## Formation energy and volume per atom of crystals of space group Pmc2_1

We calculated formation energy and volume per atom for 16 crystals of space group Pmc2_1 with PET-OMat-S, running UPET 0.3.1. The values follow.

| crystal | formation energy (eV/atom) | volume per atom (Å³) |
|---|---|---|
| AuPTeI | -0.0198 | 28.306 |
| CuAgP2Se2 | -0.0845 | 21.585 |
| CoAuSi2 | -0.2195 | 14.235 |
| Fe2CoNiB4 | -0.3375 | 7.901 |
| FeCoB2 | -0.3586 | 7.840 |
| Ni2SiGe | -0.3618 | 12.889 |
| AlInP2 | -0.4234 | 23.427 |
| ZnCdTe2 | -0.4614 | 32.803 |
| Pd2SiGe | -0.4706 | 15.870 |
| CoNi3Si4 | -0.4998 | 12.014 |
| GaAlP2 | -0.5180 | 20.893 |
| ZrRuSi2 | -0.5462 | 15.995 |
| Pt2SiGe | -0.5469 | 16.085 |
| Pt2MoSi3 | -0.5964 | 14.990 |
| Al2CoPt | -0.6141 | 13.976 |
| ZrNbSi2 | -0.7541 | 16.555 |

The volume per atom is largest for ZnCdTe2 and smallest for FeCoB2. No clear link between volume per atom and formation energy appears here. CoAuSi2 and Al2CoPt match in volume per atom (14.235 Å³ against 13.976 Å³) but not in formation energy (-0.2195 eV/atom against -0.6141 eV/atom). For the 5 crystals that contain cobalt, the volume per atom averages 11.193 Å³. The remaining crystals average 19.945 Å³.